The bulk modulus, Poisson's ratio and lattice parameter a of crystals with the fluorite structure

In the table below are the bulk modulus, Poisson's ratio and lattice parameter a of 11 crystals with the fluorite structure. These values were not taken from elsewhere but calculated by us with PET-OMat-S in UPET. The mean atomic mass in the table is not a result of the calculations but follows directly from the formula.

| crystal | bulk modulus (GPa) | Poisson's ratio | mean atomic mass (u) | a (Å) |
|---|---|---|---|---|
| ScH2 | 93.7 | 0.28 | 16 | 4.78 |
| VH2 | 171.9 | 0.31 | 18 | 4.21 |
| TiAl2 | 74.5 | 0.40 | 34 | 6.20 |
| MnAl2 | 87.4 | 0.29 | 36 | 5.91 |
| FeSi2 | 123.4 | 0.32 | 37 | 5.40 |
| ZrO2 | 235.6 | 0.31 | 41 | 5.12 |
| LaH2 | 61.6 | 0.28 | 47 | 5.65 |
| SnO2 | 175.1 | 0.38 | 50 | 5.15 |
| NiCu2 | 118.4 | 0.42 | 62 | 5.46 |
| CoCu2 | 107.7 | 0.45 | 62 | 5.50 |
| PtSn2 | 92.3 | 0.47 | 144 | 6.55 |

Looking across the table, the bulk modulus and the lattice parameter a mostly move in opposite directions, so that a higher bulk modulus usually comes with a smaller lattice parameter a. The comparison between FeSi2 and ScH2 runs the other way. Although the bulk modulus of FeSi2 is higher, at 123.4 GPa against 93.7 GPa, its lattice parameter a is larger, at 5.40 Å against 4.78 Å. The highest bulk modulus in the table belongs to ZrO2 (235.6 GPa), and the lowest to LaH2 (61.6 GPa). Although the bulk modulus of VH2 (171.9 GPa) is very close to that of SnO2 (175.1 GPa), the two differ clearly in lattice parameter a, with 4.21 Å against 5.15 Å.